Table of minimum direct gap and mean nearest-neighbour distance for sheets that contain hafnium

Calculations with PBE in SIESTA 5.4.2 give the minimum direct gap and mean nearest-neighbour distance of 10 sheets that contain hafnium. The table collects the results.

```
crystal        minimum direct gap (eV)  mean nearest-neighbour distance (Å)
Hf2BrN2Cl                          2.4                                2.363
HfS2                               2.0                                2.558
HfSeS                              1.6                                2.601
Hf4SeS7                            1.1                                2.563
Hf3Se5S                            0.9                                2.646
HfPtSe2S2                          0.8                                2.522
HfTeS                              0.7                                2.672
Hf4P2Se3SCl2                       0.4                                2.576
Hf4P2TeSe3Cl2                      0.3                                2.606
Zr2HfTeSe5                         0.3                                2.722
```

Of the crystals listed, 7 contain selenium. Their mean minimum direct gap is 0.8 eV. The mean for the remainder is 1.7 eV. On the whole, the mean nearest-neighbour distance is smaller where the minimum direct gap is larger. This is a tendency, not a law. HfSeS is an exception. Its minimum direct gap is larger than that of HfPtSe2S2 (1.6 eV against 0.8 eV). Yet its mean nearest-neighbour distance, 2.601 Å, is larger than that of HfPtSe2S2, 2.522 Å.